Band gap and electron affinity for a set of films with (110) faces that contain carbon

Listed here are the band gap and electron affinity of 10 films with (110) faces that contain carbon. All values were obtained from r2SCAN calculations run in GPAW 26.7.0.

```
crystal,crystal structure,film,band gap (eV),electron affinity (eV)
C(110),diamond,"7.5 Å, H-capped",2.56,0.6
SnC(110),zinc blende,"10.8 Å, H-capped",1.93,2.7
SrC2(110),I4/mmm,11.6 Å,2.06,2.8
HfSi2C3(110),Cmc2_1,14.9 Å,0.67,3.1
SiC(110),zinc blende,"15.4 Å, H-capped",2.07,3.2
CaC2(110),I4/mmm,10.8 Å,1.83,3.3
Al4CO4(110),Cmc2_1,9.6 Å,0.33,3.8
TaC(110),zinc blende,6.8 Å,0.29,4.0
Si2GeC(110),I-42d,3.5 Å,0.88,4.2
Ge3C2(110),Imm2,11.4 Å,0.29,4.5
```

The smallest electron affinity is obtained for C(110) (0.6 eV) and the largest electron affinity for Ge3C2(110) (4.5 eV). Electron affinity and band gap run roughly against each other: the crystals with a larger electron affinity mostly have a smaller band gap. A counterexample is given by SiC(110) and SnC(110). Although SiC(110) has the larger electron affinity (3.2 eV against 2.7 eV), a larger band gap is obtained for it (2.07 eV against 1.93 eV).